All values in the table come from MACE-MPA-0 calculations in MACE, and they cover the Debye temperature and mean nearest-neighbour distance of 19 crystals of three elements.

| crystal | elastic Debye temperature (K) | mean nearest-neighbour distance (Å) |
|---|---|---|
| GaInBi2 (P3m1) | 130.74 | 2.819 |
| SiSn2Pb (R3m) | 143.58 | 2.682 |
| CoAgAu2 (Pmm2) | 187.79 | 2.816 |
| CuPbS2 (P4/mmm) | 246.97 | 2.710 |
| Mg6TeSe5 (P31m) | 249.03 | 2.615 |
| CoCu2Ag (Pmmm) | 262.47 | 2.558 |
| SnSiO4 (P2) | 297.23 | 1.727 |
| CeAsO (P4/nmm) | 365.83 | 2.364 |
| Fe2Ni9Pt (Cmmm) | 448.01 | 2.482 |
| Al3CoAg (P3m1) | 461.24 | 2.481 |
| TiTaAl4 (Imma) | 467.63 | 2.722 |
| AlPO4 (C222_1) | 483.22 | 1.573 |
| ZrGeO4 (Pc) | 530.03 | 1.884 |
| Ta6WB7 (C2/m) | 572.51 | 2.277 |
| Ti2TaSi6 (C222) | 649.40 | 2.549 |
| VWC2 (P-3m1) | 685.73 | 2.150 |
| Si3Ge3N8 (Cc) | 722.30 | 1.765 |
| Y3ScB8 (P6/mmm) | 786.07 | 2.116 |
| YSc5N6 (C2/m) | 819.62 | 2.240 |

Of all the crystals here, YSc5N6 has the highest Debye temperature (819.62 K) and GaInBi2 the lowest (130.74 K). Broadly speaking, a crystal with a higher Debye temperature has a smaller mean nearest-neighbour distance, but the pattern is not strict. Ti2TaSi6 and SnSiO4 go the other way. The Debye temperature is 649.40 K for Ti2TaSi6 and 297.23 K for SnSiO4, so higher for Ti2TaSi6, but the mean nearest-neighbour distance of Ti2TaSi6 is larger, 2.549 Å against 1.727 Å.